## Calculated ionisation energy, electron affinity and band gap of films with (110) faces

Below are 10 films with (110) faces with their ionisation energy, electron affinity and band gap. The values come from calculations with PBEsol+D3(BJ), run in GPAW. The crystal structures used here were relaxed beforehand with PBEsol.

```
crystal        crystal structure                     film  ionisation energy (eV)  electron affinity (eV)  band gap (eV)
Na4H3F(110)               P4/mmm                    7.1 Å                   4.235                    0.77            3.5
CaGeN2(110)                I-42d                    5.7 Å                   4.397                    2.63            1.8
Na2HF(110)                P4/mmm                    7.0 Å                   4.454                    0.70            3.8
InAs(110)            zinc blende                    6.5 Å                   4.865                    4.48            0.4
Sr2InPO6(110)              Fm-3m                   10.9 Å                   5.264                    4.98            0.3
AlAs(110)                      –  14 Å, As at the surface                   5.355                    4.61            0.7
AlN(110)             zinc blende                   10.8 Å                   5.644                    3.05            2.6
GaN(110)             zinc blende                    9.5 Å                   5.866                    4.19            1.7
AlAgS2(110)                I-42d                    8.0 Å                   6.045                    4.00            2.0
SiO2(110)                 C222_1                    4.3 Å                   8.136                    2.28            5.9
```

A larger band gap goes with a smaller electron affinity in most cases here. An exception is AlAs(110). It has a larger band gap than InAs(110) (0.7 eV and 0.4 eV), yet a larger electron affinity (4.61 eV and 4.48 eV). Of these crystals, SiO2(110) has the largest band gap, at 5.9 eV. Sr2InPO6(110) has the smallest band gap, at 0.3 eV.